For 9 point defects in crystals that contain oxygen, the maximum shift of a host atom and outward shift of the neighbours were calculated with PBEsol in VASP 6.6.1 and are given in the table.

```
crystal       crystal structure                                             defect  max. shift of a host atom (Å)  mean outward shift of neighbours (Å)
ScZnGaO4                    R3m                       Ga vacancy, cell of 27 atoms                            0.8                                 0.218
AlGaIn2O6                    Cm  Ga-on-In antisite (4-fold site), cell of 30 atoms                            0.2                                -0.141
Mg2ZnCdO4                  P3m1                Mg-on-Cd antisite, cell of 32 atoms                            0.2                                -0.181
Ba2SrP2O8                  R-3m                       Ba vacancy, cell of 25 atoms                            0.2                                 0.032
LiSiBO4                     I-4                 B-on-Si antisite, cell of 35 atoms                            0.2                                -0.153
Ba2BiSbCl2O4               Amm2  Bi-on-Ba antisite (site 2 of 2), cell of 30 atoms                            0.1                                -0.110
Ba2TaAlO6                 Fm-3m                       Ba vacancy, cell of 39 atoms                            0.1                                 0.030
MgSnO3                      R-3                Mg-on-Sn antisite, cell of 40 atoms                            0.1                                 0.012
NbPbO3         cubic perovskite                       Pb vacancy, cell of 39 atoms                            0.1                                 0.054
```

Sorting by the maximum shift of a host atom gives no clear order in the outward shift of the neighbours.